Calculated formation energies for crystals of space group Cmmm

The values in the following table are the formation energies of 12 crystals of space group Cmmm. I obtained them from RPA@r2SCAN calculations carried out in VASP 6.6.1. The structures used here had been relaxed beforehand with r2SCAN, not with the method of the calculations themselves. Mean atomic masses are taken from the formula of each crystal. They are not calculated results.

\begin{tabular}{lrr}
\hline
crystal & formation energy (eV/atom) & mean atomic mass (u) \\
\hline
SiGeO4 & -2.389 & 27.5 \\
AlMo & -0.127 & 61.5 \\
AuPt3 & 0.040 & 195.6 \\
NbAl & -0.326 & 59.9 \\
Ti4CN3 & -1.584 & 30.7 \\
VAl & -0.247 & 39.0 \\
NbRuO4 & -1.899 & 43.0 \\
Nb4CN3 & -0.965 & 53.2 \\
AuRh3 & 0.154 & 126.4 \\
TaAl & -0.247 & 104.0 \\
Ta2S5 & -0.741 & 74.6 \\
TiGeO4 & -2.520 & 30.7 \\
\hline
\end{tabular}

I find the highest formation energy for AuRh3 and the lowest for TiGeO4, at 0.154 eV/atom and -2.520 eV/atom respectively. Where one crystal has a higher formation energy than another, its mean atomic mass is usually higher too. VAl has a higher formation energy than Ta2S5 (-0.247 eV/atom against -0.741 eV/atom), yet its mean atomic mass is lower: 39.0 u against 74.6 u.